## Elastic constant C33, density, elastic constant C44 and formation energy for a set of crystals of four elements

For 11 crystals of four elements, the elastic constant C33, density, elastic constant C44 and formation energy given here were calculated with PET-OMat-S, using UPET 0.3.1.

| crystal | structure | C33 (GPa) | density (g/cm³) | C44 (GPa) | formation energy (eV/atom) |
|---|---|---|---|---|---|
| Ga2InSb2N | P3m1 | 100.38 | 5.6 | 14.35 | 0.2708 |
| AlInCo2Cu2 | P-6m2 | 244.85 | 7.9 | 26.01 | 0.0369 |
| CuAgPdSn | R3m | 167.05 | 9.8 | 6.36 | -0.1487 |
| InFe2Co4Si | R-3m | 269.76 | 8.3 | 65.32 | -0.1519 |
| TaWMoC2 | R3m | 439.78 | 13.3 | 108.70 | -0.1589 |
| ScZrMnCo | P4mm | 152.19 | 6.5 | 46.02 | -0.1837 |
| HfCo6Si3Ge3 | P-6m2 | 464.51 | 8.5 | 92.82 | -0.4653 |
| ZrNbSiB | R3m | 229.48 | 5.9 | 112.18 | -0.4970 |
| Be4CdTeS4 | R3m | 109.42 | 3.7 | 14.56 | -0.7877 |
| Zr2NbMo3N6 | P3m1 | 341.76 | 8.1 | 126.55 | -0.8383 |
| ScAl3Ga2N6 | P3m1 | 324.86 | 4.1 | 74.15 | -1.1404 |

Crystals with a higher elastic constant C33 mostly also have a higher elastic constant C44. ScAl3Ga2N6 goes against this trend. Its elastic constant C33 is higher than that of ZrNbSiB, 324.86 GPa against 229.48 GPa. Yet its elastic constant C44 is lower, 74.15 GPa against 112.18 GPa. At 126.55 GPa, the elastic constant C44 of Zr2NbMo3N6 is the highest listed here. The lowest value, 6.36 GPa, is that of CuAgPdSn. Averaged over the 3 crystals that contain zirconium, the elastic constant C44 is 94.92 GPa, compared with 50.28 GPa for the rest.